Below you find the density of states near the Fermi level, mean nearest-neighbour distance and surface energy for 10 films with (001) faces. The numbers are calculated values. We used PBEsol in VASP.

```
crystal	crystal structure	film	DOS within 0.2 eV of the Fermi level (states/eV per atom)	mean nearest-neighbour distance (Å)	surface energy (J/m²)
Ba2RuO4(001)	I4/mmm	20.0 Å	0.575	2.198	0.4
YbSi(001)	Cmcm	9.6 Å	0.291	2.710	1.0
Li9Al4(001)	P-1	10.3 Å	0.308	2.689	0.8
Pd3Ir2(001)	Immm	13.6 Å	1.500	2.661	2.1
Al2Ni(001)	Immm	4.0 Å	0.755	2.584	1.7
PtSi(001)	Pnma	5.9 Å	0.530	2.405	1.7
YSb(001)	rock salt	18.3 Å	0.128	3.031	0.6
ReSi(001)	P2_13	9.5 Å	0.601	2.435	2.7
HfNi(001)	Cmcm	12.0 Å	0.768	2.558	2.2
CoP(001)	Pnma	5.5 Å	0.681	2.179	1.9
```

Compare the surface energy with the density of states near the Fermi level. On the whole, a higher surface energy comes with a higher density of states near the Fermi level. YbSi(001) and Ba2RuO4(001) break the pattern. YbSi(001) has the higher surface energy, at 1.0 J/m² against 0.4 J/m². Its density of states near the Fermi level, 0.291 states/eV per atom, is lower than the 0.575 states/eV per atom of Ba2RuO4(001). The same happens with ReSi(001) and Pd3Ir2(001). ReSi(001) has a higher surface energy than Pd3Ir2(001) (2.7 J/m² vs. 2.1 J/m²). But the density of states near the Fermi level of ReSi(001) is lower: 0.601 states/eV per atom vs. 1.500 states/eV per atom. The surface energy spans a range from 0.4 J/m² for Ba2RuO4(001) to 2.7 J/m² for ReSi(001).